## Calculated values of bulk modulus, transverse speed of sound and c-axis product of resistivity and mean free path across crystals of space group P-3m1 that contain iridium

Below we give the bulk modulus, transverse speed of sound and c-axis product of resistivity and mean free path for 6 crystals of space group P-3m1 that contain iridium, as calculated with PBEsol in VASP 6.6.1. We obtain the mean atomic mass from the chemical formula, not from the calculations.

```
crystal,bulk modulus (GPa),mean atomic mass (u),transverse speed of sound (km/s),c-axis product of resistivity and mean free path (×10⁻¹⁶ Ω m²)
IrRu,371.2,146.64,3.2,5.80
Al3CoIr2,228.3,87.39,3.0,19.40
Al3Co2Ir,209.7,65.17,3.5,16.22
In3Ir2,151.6,145.78,2.1,16.24
Ir3Si2,269.3,126.57,2.8,15.47
CuIr,253.5,127.88,2.6,7.83
```

The table spans c-axis product of resistivity and mean free path values between 5.80 ×10⁻¹⁶ Ω m², for IrRu, and 19.40 ×10⁻¹⁶ Ω m², for Al3CoIr2. A higher bulk modulus mostly goes with a smaller c-axis product of resistivity and mean free path in this set. Compared with Al3Co2Ir, Al3CoIr2 has a higher bulk modulus (228.3 GPa against 209.7 GPa), yet a larger c-axis product of resistivity and mean free path (19.40 ×10⁻¹⁶ Ω m² against 16.22 ×10⁻¹⁶ Ω m²), contrary to the trend.